Calculated values of Poisson's ratio, elastic constant C13 and maximum zone-centre phonon frequency without LO shift are reported here for 9 crystals that contain sulfur. All calculations used PET-OMAD-S as implemented in UPET.

| crystal | structure | Poisson's ratio | C13 (GPa) | max. phonon at Γ, no LO shift (cm⁻¹) |
|---|---|---|---|---|
| Be5SeS4 | I-4m2 | 0.23 | 60 | 643 |
| K3SbS3 | R3c | 0.24 | 10 | 320 |
| RbLuS2 | R-3m | 0.27 | 27 | 267 |
| Zn3Be2TeS4 | R3m | 0.29 | 42 | 612 |
| Pb4Te2SeS | P4/mmm | 0.30 | 7 | 100 |
| RbCu4S3 | P4/mmm | 0.33 | 38 | 289 |
| ZnSn2S3 | P-3m1 | 0.34 | 54 | 257 |
| CdHg5Te3S3 | P3m1 | 0.37 | 33 | 263 |
| Hg6Te3Se2S | P3m1 | 0.37 | 32 | 237 |

Similar maximum zone-centre phonon frequency without LO shift does not imply similar Poisson's ratio: RbLuS2 (267 cm⁻¹, 0.27) and CdHg5Te3S3 (263 cm⁻¹, 0.37) are an example. Maximum zone-centre phonon frequency without LO shift and Poisson's ratio tend to move in opposite directions here. Crystals with a higher maximum zone-centre phonon frequency without LO shift mostly show a lower Poisson's ratio. CdHg5Te3S3 and Pb4Te2SeS do not follow this tendency. CdHg5Te3S3 has the higher maximum zone-centre phonon frequency without LO shift (263 cm⁻¹ against 100 cm⁻¹), but its Poisson's ratio is higher (0.37 against 0.30). Averaged over the 4 entries that contain tellurium, the Poisson's ratio is 0.33, compared with 0.28 for the rest.